Calculations with r2SCAN in VASP 6.6.1 gave the Fermi velocity and density of states near the Fermi level of 8 crystals of space group P3m1, which are listed in the table. The crystal structures had been relaxed with PBEsol before these calculations. The mean atomic mass column followed directly from each formula and was not calculated.

| crystal | mean Fermi velocity (×10⁵ m/s) | mean atomic mass (u) | DOS within 0.2 eV of the Fermi level (states/eV per atom) |
|---|---|---|---|
| GaAuSe2 | 3.4 | 106 | 0.3 |
| TiNbN2 | 3.0 | 42 | 0.7 |
| HfTeO | 3.5 | 107 | 0.2 |
| CrCuTeSe | 3.5 | 81 | 0.2 |
| MnCrAsP | 3.9 | 53 | 0.5 |
| Cd2SbCl | 6.0 | 96 | 0.2 |
| InAuS2 | 3.9 | 94 | 0.2 |
| Co2NCl | 2.5 | 42 | 0.6 |

In general, the mean atomic mass was lower where the density of states near the Fermi level was higher. GaAuSe2 and CrCuTeSe went against this tendency. GaAuSe2 had the higher density of states near the Fermi level (0.3 states/eV per atom against 0.2 states/eV per atom), yet its mean atomic mass (106 u) was higher than that of CrCuTeSe (81 u).